### Results for point defects in crystals that contain tin: change in volume per atom and distance to the site's neighbours

Below are the change in volume per atom and distance to the site's neighbours of 14 point defects in crystals that contain tin. All values were calculated with PBEsol in GPAW.

```
crystal    crystal structure                                          defect  change in volume (%)  mean distance to neighbours (Å)
TiFe2Sn              Heusler                                        12.5% Al                  -1.2                           2.5200
Si3Ge8Sn5                 Pm                                         12.5% P                  -0.8                           2.5120
Ge3Sn                   P3m1                                          25% In                  -0.3                           2.6321
Sn3TeSe2               P-3m1                      Sb-doped, cell of 24 atoms                  -0.9                           3.0367
Cu3AuSn4               P-3m1                                          25% Ge                  -3.9                           2.6872
Li5AlAgSn                R3m                      In-doped, cell of 32 atoms                   1.6                           3.0431
GeSn                    P3m1  25% In, +1% biaxial strain in the (0001) plane                   1.5                           2.7841
SnS2                I4_1/amd                      Lu-doped, cell of 24 atoms                   0.9                           2.6647
Mg2SiSnN4                I-4                      In-doped, cell of 32 atoms                   3.8                           2.1062
Si3Ge2Sn                P3m1                       P-doped, cell of 36 atoms                  -0.4                           2.4490
Li2Sn5                P4/mbm                      Au-doped, cell of 28 atoms                   0.9                           3.1115
Si3GeSnC3               P3m1                      Sb-doped, cell of 32 atoms                   2.8                           2.2344
Si5Ge6Sn                Pmm2                      Al-doped, cell of 24 atoms                   0.9                           2.4587
PbSnS2                  Pmmm                      Cl-doped, cell of 24 atoms                   1.7                           3.0383
```

For change in volume per atom, the extremes were In-doped Mg2SiSnN4 at 3.8 % and Cu3AuSn4 with 25% Ge at -3.9 %. Across the table, the change in volume per atom gave no clear indication of the distance to the site's neighbours.